**Films that contain niobium and their calculated maximum atomic spin moment and mean nearest-neighbour distance**

The table below lists the maximum atomic spin moment and mean nearest-neighbour distance of 17 films that contain niobium. All values were calculated with PBEsol in the unnamed code.

```json
[
  {"crystal": "NbNiGe2(100)", "crystal structure": "P4/nmm", "film": "11.0 Å", "max. spin moment of an atom (μB)": 0.000, "mean nearest-neighbour distance (Å)": 2.47},
  {"crystal": "Ti2Nb2SO7(100)", "crystal structure": "–", "film": "13 Å, S at the surface", "max. spin moment of an atom (μB)": 0.115, "mean nearest-neighbour distance (Å)": 1.97},
  {"crystal": "NbVSe4(001)", "crystal structure": "P2_1/c", "film": "8.6 Å", "max. spin moment of an atom (μB)": 0.170, "mean nearest-neighbour distance (Å)": 2.39},
  {"crystal": "NbVC2(11-20)", "crystal structure": "P-6m2", "film": "5.9 Å", "max. spin moment of an atom (μB)": 0.302, "mean nearest-neighbour distance (Å)": 1.99},
  {"crystal": "Ta2Nb3VC3(11-20)", "crystal structure": "–", "film": "9 Å, V at the surface", "max. spin moment of an atom (μB)": 0.449, "mean nearest-neighbour distance (Å)": 2.09},
  {"crystal": "Sr2NbRuO6(100)", "crystal structure": "I4/m", "film": "5.6 Å", "max. spin moment of an atom (μB)": 0.468, "mean nearest-neighbour distance (Å)": 1.99},
  {"crystal": "Nb2Cu3O8(001)", "crystal structure": "P-1", "film": "17.3 Å", "max. spin moment of an atom (μB)": 0.575, "mean nearest-neighbour distance (Å)": 1.89},
  {"crystal": "Ta2NbV2Si2Ge2(001)", "crystal structure": "–", "film": "13 Å, V at the surface", "max. spin moment of an atom (μB)": 0.628, "mean nearest-neighbour distance (Å)": 2.59},
  {"crystal": "NbMnSi2(001)", "crystal structure": "P2_1", "film": "14.3 Å", "max. spin moment of an atom (μB)": 0.711, "mean nearest-neighbour distance (Å)": 2.35},
  {"crystal": "NbVIr2(101)", "crystal structure": "–", "film": "9 Å, V at the surface", "max. spin moment of an atom (μB)": 0.980, "mean nearest-neighbour distance (Å)": 2.59},
  {"crystal": "NbVO4(010)", "crystal structure": "P2_1/c", "film": "7.1 Å", "max. spin moment of an atom (μB)": 1.224, "mean nearest-neighbour distance (Å)": 1.88},
  {"crystal": "NbNiO4(010)", "crystal structure": "P2/c", "film": "10.9 Å", "max. spin moment of an atom (μB)": 1.247, "mean nearest-neighbour distance (Å)": 1.88},
  {"crystal": "Nb3V2Rh5(101)", "crystal structure": "–", "film": "11 Å, V at the surface", "max. spin moment of an atom (μB)": 1.300, "mean nearest-neighbour distance (Å)": 2.61},
  {"crystal": "Nb2VWO8(010)", "crystal structure": "Cmm2", "film": "10.2 Å", "max. spin moment of an atom (μB)": 1.494, "mean nearest-neighbour distance (Å)": 1.93},
  {"crystal": "NbMnIr2(101)", "crystal structure": "–", "film": "9 Å, Mn at the surface", "max. spin moment of an atom (μB)": 3.558, "mean nearest-neighbour distance (Å)": 2.64},
  {"crystal": "NbMnPt6(111)", "crystal structure": "–", "film": "9 Å, Nb at the surface", "max. spin moment of an atom (μB)": 3.768, "mean nearest-neighbour distance (Å)": 2.68},
  {"crystal": "GdNbO4(101)", "crystal structure": "I4_1/a", "film": "9.4 Å", "max. spin moment of an atom (μB)": 6.877, "mean nearest-neighbour distance (Å)": 1.94}
]
```

The largest maximum atomic spin moment in this set belongs to GdNbO4(101) (6.877 μB) and the smallest to NbNiGe2(100) (0.000 μB). Between the mean nearest-neighbour distance and the maximum atomic spin moment, no consistent trend can be seen here. Ti2Nb2SO7(100) and GdNbO4(101) sit almost level in mean nearest-neighbour distance (1.97 Å and 1.94 Å), while their maximum atomic spin moment values, 0.115 μB and 6.877 μB, are well apart.